Crystals of space group P-4m2 that contain tin: elastic constant C11, minimum optical phonon frequency and formation energy

Using SevenNet-l3i5 in SevenNet, we obtain the elastic constant C11, minimum optical phonon frequency and formation energy of 7 crystals of space group P-4m2 that contain tin. The table below lists the results. The mean atomic mass in the table is not a result of the calculations but follows from the formula.

```
crystal     C11 (GPa)  mean atomic mass (u)  min. optical phonon at Γ (cm⁻¹)  formation energy (eV/atom)
SiGeSn2            88                    85                            74.93                        0.07
GeSnC14           494                    22                           160.27                        1.02
CdSnP2             89                    73                            62.35                       -0.10
GeSn2C             81                    81                            72.96                        0.58
Zn3Sn2PbP6        106                    69                            44.44                       -0.14
Si14GeSn          142                    37                            94.85                        0.05
ZrSnSe4            60                    88                            40.74                       -0.63
```

The table shows a general tendency for the mean atomic mass to decrease as the elastic constant C11 increases, although not in every case. The tendency does not hold for SiGeSn2 and GeSn2C. With 88 GPa against 81 GPa, SiGeSn2 has the higher elastic constant C11, yet its mean atomic mass is higher: 85 u against 81 u. GeSnC14 has the highest elastic constant C11 in the table, 494 GPa, and ZrSnSe4 has the lowest, 60 GPa.